### Tabulated Poisson's ratio, density, Young's modulus and elastic constant C11 for crystals of space group R-3m

Calculated values of the Poisson's ratio, density, Young's modulus and elastic constant C11 are given below for 12 crystals of space group R-3m. They were obtained with PET-OMat-S, using UPET. Some of these crystals exist only on paper, and calculations of this kind do not show which of them can be made.

```
crystal     Poisson's ratio  density (g/cm³)  Young's modulus (GPa)  C11 (GPa)
Ta3W2C5              0.2862             14.7                 425.08      549.4
Ta5W2C7              0.2788             14.6                 428.69      539.5
TiCrC2               0.2105              5.5                 399.12      436.5
Sc4InN5              0.2271              5.1                 305.32      376.7
Hf2SiC               0.3146             10.5                 177.92      268.6
Zr5Al2C3             0.2121              5.5                 224.40      265.7
AlGaAu2O4            0.3190              9.6                 168.52      247.9
Li2Cr3SeO8           0.2554              4.1                 171.71      199.2
NiRuSi4              0.4008              5.3                  89.50      185.2
NiPdGe4              0.3771              7.3                  69.27      127.7
Ag2Bi2SeS3           0.3818              7.2                  40.25       90.4
PtSn3Se2S6           0.2461              5.1                  60.12       67.3
```

At one end of the range lies Ta3W2C5, with an elastic constant C11 of 549.4 GPa, and at the other end lies PtSn3Se2S6, with an elastic constant C11 of 67.3 GPa. Crystals with a higher elastic constant C11 tend to have a higher Young's modulus as well. The tendency does not hold for Ta3W2C5 and Ta5W2C7. Here Ta3W2C5 has the higher elastic constant C11 (549.4 GPa, against 539.5 GPa for Ta5W2C7), but its Young's modulus, 425.08 GPa, is lower than the 428.69 GPa found for Ta5W2C7. Of the crystals listed, 5 contain carbon. Their mean elastic constant C11 is 411.9 GPa, against 184.9 GPa for the others.